Here we have 9 sheets that contain cadmium, and for each one the mean nearest-neighbour distance, ionisation energy and minimum direct gap were calculated with PBE+D3(BJ), using GPAW.

```
crystal	form	mean nearest-neighbour distance (Å)	ionisation energy (eV)	minimum direct gap (eV)
CdF2	parallel, F over Cd	2.2855	8.6	3.52
TiCdCl6	2 layers	2.3926	7.8	2.00
HfCdCl6	single layer	2.4919	8.0	3.75
CdHgCl4	2 layers	2.6608	7.6	2.65
CdBr2	single layer	2.7973	7.2	3.29
CdGeI6	single layer	2.8066	6.1	0.37
Cd2I3Cl	3 layers	2.8721	6.3	2.02
CdGeI4	2 layers	3.0009	5.8	2.39
CdPbI4	2 layers	3.0599	6.1	2.46
```

CdPbI4 comes out with the largest mean nearest-neighbour distance in the table, 3.0599 Å, while CdF2 has the smallest, 2.2855 Å. If you sort by ionisation energy, the mean nearest-neighbour distances tend to drop as you go, so a higher ionisation energy mostly goes with a smaller mean nearest-neighbour distance. An exception is HfCdCl6: its ionisation energy is higher than that of TiCdCl6 (8.0 eV against 7.8 eV), yet its mean nearest-neighbour distance is larger (2.4919 Å against 2.3926 Å).